### Computed density and mean nearest-neighbour distance of crystals that contain lithium

The table lists 9 crystals that contain lithium with their density and mean nearest-neighbour distance. All values were calculated with r2SCAN in GPAW.

| crystal | structure | density (g/cm³) | mean nearest-neighbour distance (Å) |
|---|---|---|---|
| LiSbS2 | I4_1/amd | 4.0 | 2.709 |
| Li3La | Cu3Au type | 2.4 | 3.413 |
| LiY2Al | Heusler | 3.6 | 3.165 |
| LiMgHgPd | F-43m | 8.3 | 2.804 |
| Li2LaCd | Heusler | 4.7 | 3.118 |
| Li2CuSb | F-43m | 5.3 | 2.734 |
| LiMg2Pt | Heusler | 6.4 | 2.769 |
| LiRu2W | Heusler | 12.0 | 2.605 |
| CsLi2Sb | Heusler | 3.9 | 3.331 |

Crystals with a higher density tend to have a smaller mean nearest-neighbour distance. The rule is not strict. Not every pair follows this. LiMgHgPd has a density of 8.3 g/cm³, and LiSbS2 one of 4.0 g/cm³. The mean nearest-neighbour distance of LiMgHgPd is larger, however, at 2.804 Å compared with 2.709 Å. Of all entries, LiRu2W has the highest density (12.0 g/cm³). At the other end stands Li3La, with 2.4 g/cm³.